Results for crystals that contain bismuth: density and density of states at the Fermi level

We look at 8 crystals that contain bismuth in this table. The density and density of states at the Fermi level were calculated with r2SCAN, using the unnamed code.

```
crystal,structure,density (g/cm³),DOS at the Fermi level (states/eV per atom)
InBi,Pmmn,9.002,0.407
InBi,zinc blende,6.973,0.024
RhBi,NiAs type,12.323,0.573
GaGeBiSe4,I-4m2,6.373,0.177
InBi,R-3m,9.108,0.555
ZnAlCuBi2,Pmmm,8.225,0.414
NbBiSe4,Cmmm,6.065,0.201
Al2BiP,R-3m,5.881,0.382
```

In most cases a higher density goes with a higher density of states at the Fermi level. Take InBi (zinc blende) and Al2BiP. The density of InBi (zinc blende) is higher, 6.973 g/cm³ against 5.881 g/cm³. But its density of states at the Fermi level is lower, 0.024 states/eV per atom against 0.382 states/eV per atom. Of all crystals here, RhBi has the highest density of states at the Fermi level: 0.573 states/eV per atom. InBi (zinc blende) has the lowest density of states at the Fermi level: 0.024 states/eV per atom.